**Computed density and volume per atom of crystals of space group P4_2/mmc**

We calculated density and volume per atom for 7 crystals of space group P4_2/mmc with PET-MAD-S 1.6 in UPET, and the results are collected in the table below. Mean atomic mass is listed for reference only. It comes from the formula, not from the calculations.

```
crystal  density (g/cm³)  volume per atom (Å³)  mean atomic mass (u)
MoH                  8.6                 9.313                  48.5
LiPbN                7.5                16.888                  76.0
PtS                 10.1                18.632                 113.6
SrHgN                7.8                21.483                 100.7
LiPbP                5.2                26.172                  81.7
SnS                  4.7                26.357                  75.4
LiPbAs               5.7                28.071                  96.4
```

In most cases a higher density goes along with a smaller volume per atom. The trend breaks for PtS and MoH. With 10.1 g/cm³ against 8.6 g/cm³, the density of PtS is higher, while its volume per atom of 18.632 Å³ is larger than the 9.313 Å³ of MoH.

For PtS, the heavier atoms (113.6 u on average, versus 48.5 u for MoH) are what make it denser, even though each atom takes up more space than in MoH. Moving down the group along LiPbN 16.888 Å³, LiPbP 26.172 Å³, LiPbAs 28.071 Å³, each step gives a larger value for the volume per atom. For volume per atom, the range runs from 9.313 Å³ for MoH up to 28.071 Å³ for LiPbAs.